Table of electron affinity and band gap for films with (110) faces

The table below lists the electron affinity and band gap of 9 films with (110) faces, all calculated with PBEsol in GPAW 26.7.0. All structures were taken from an earlier relaxation with r2SCAN.

| crystal | crystal structure | film | electron affinity (eV) | band gap (eV) |
|---|---|---|---|---|
| InSb(110) | zinc blende | 4.6 Å | 3.59 | 1.122 |
| Na2Se(110) | antifluorite | 4.8 Å | 2.23 | 2.163 |
| LiCl(110) | rock salt | 8.9 Å | 1.25 | 5.080 |
| CaC2(110) | I4/mmm | 13.5 Å | 3.60 | 1.375 |
| HfSnO4(110) | I4_1md | 4.8 Å | 5.51 | 2.314 |
| GaAs(110) | zinc blende | 10.2 Å | 4.11 | 0.785 |
| MgTe(110) | rock salt | 8.4 Å | 4.08 | 0.879 |
| Li3ICl2(110) | I4/mmm | 11.0 Å | 1.34 | 4.965 |
| ZnTe(110) | zinc blende | 4.4 Å | 2.91 | 2.471 |

The band gap ranges from 0.785 eV for GaAs(110) to 5.080 eV for LiCl(110). Crystals with a larger electron affinity tend to have a smaller band gap, though not necessarily without exceptions. One exception is given by HfSnO4(110) and InSb(110): the electron affinity is larger for HfSnO4(110) (5.51 eV) than for InSb(110) (3.59 eV), while the band gap is larger for HfSnO4(110) (2.314 eV) than for InSb(110) (1.122 eV).